This table gives the density, mean nearest-neighbour distance and minimum direct gap of 6 crystals of space group C2/m. The values come from r2SCAN calculations run in VASP 6.6.1. The column with the mean atomic mass comes from the formula alone.

```
crystal    density (g/cm³)  mean nearest-neighbour distance (Å)  minimum direct gap (eV)  mean atomic mass (u)
Ga4GeO8               5.60                                1.855                    2.972                 36.89
Sr2PtTeO6             6.12                                2.055                    2.566                 59.39
Al2Sn2O7              4.76                                1.809                    2.386                 36.67
Sr2AgAuO4             7.20                                2.170                    1.812                 68.01
Mg2Bi2O7              5.93                                2.014                    1.055                 52.60
YIn4N5                7.85                                2.306                    0.970                 61.82
```

Each step up in density is also a step up in mean nearest-neighbour distance. The two orders agree without exception. The largest value of the mean nearest-neighbour distance is 2.306 Å, for YIn4N5. The smallest is 1.809 Å, for Al2Sn2O7.